Here 10 films with (010) faces are listed with band gap and ionisation energy. These values were calculated in CP2K 2026.2 with PBE. The crystal structures had been relaxed beforehand with PBEsol.

| crystal | crystal structure | film | band gap (eV) | ionisation energy (eV) |
|---|---|---|---|---|
| YSc2In2N5(010) | Immm | 7.0 Å | 0.8 | 3.97 |
| In3SbAsP(010) | Imm2 | 8.7 Å | 0.7 | 4.70 |
| SiGe(010) | Imm2 | 5.9 Å, H-capped | 1.5 | 4.73 |
| Si2Ge3C(010) | Cm | 7.2 Å | 0.2 | 4.89 |
| Al3InAs4(010) | Cm | 10.2 Å | 0.9 | 5.12 |
| Na3Ag2Cl5(010) | Immm | 8.3 Å | 2.2 | 5.13 |
| MgZnO2(010) | Cm | 4.9 Å | 2.2 | 5.61 |
| BaSrI2F2(010) | P2_1/m | 9.1 Å | 4.2 | 5.94 |
| TaAlO4(010) | C2/c | 10.0 Å | 3.2 | 7.02 |
| NbGaO4(010) | Cmmm | 13.4 Å | 1.9 | 7.33 |

The table shows a tendency. As the band gap grows, the ionisation energy mostly grows as well. The tendency fails for YSc2In2N5(010) and Si2Ge3C(010). The band gap is 0.8 eV for YSc2In2N5(010) and 0.2 eV for Si2Ge3C(010). The ionisation energy is 3.97 eV for YSc2In2N5(010) and 4.89 eV for Si2Ge3C(010), so that of YSc2In2N5(010) is lower. At 4.2 eV, BaSrI2F2(010) has the largest band gap in the table. At the other end stands Si2Ge3C(010), with 0.2 eV. In the table, 3 crystals contain indium. Their mean band gap is 0.8 eV, against 2.2 eV for the rest.